Basal-plane Drude plasma energy, product of resistivity and mean free path and mean nearest-neighbour distance calculated for crystals of space group P3m1

For 6 crystals of space group P3m1, the basal-plane Drude plasma energy, product of resistivity and mean free path and mean nearest-neighbour distance were calculated with PBE using VASP, and the results are collected in the table.

| crystal | basal-plane Drude plasma energy (eV) | resistivity × mean free path (×10⁻¹⁶ Ω m²) | mean nearest-neighbour distance (Å) |
|---|---|---|---|
| InAuPd3Sn | 6.8 | 9.76 | 2.751 |
| TaWGe | 4.4 | 13.85 | 2.675 |
| Hf2NbC2N | 5.0 | 14.89 | 2.257 |
| In3NiCu | 5.8 | 15.77 | 2.669 |
| TiAl2Ni | 1.5 | 38.69 | 2.599 |
| NbAlC2 | 2.3 | 42.91 | 2.063 |

The product of resistivity and mean free path and the mean nearest-neighbour distance mostly ran in opposite directions: crystals with a larger product of resistivity and mean free path generally showed a smaller mean nearest-neighbour distance. The tendency did not hold for In3NiCu and Hf2NbC2N. Although the product of resistivity and mean free path of In3NiCu was larger (15.77 ×10⁻¹⁶ Ω m², compared with 14.89 ×10⁻¹⁶ Ω m²), its mean nearest-neighbour distance came out larger (2.669 Å, compared with 2.257 Å). InAuPd3Sn gave the largest mean nearest-neighbour distance of all the crystals listed (2.751 Å), and NbAlC2 gave the smallest mean nearest-neighbour distance (2.063 Å).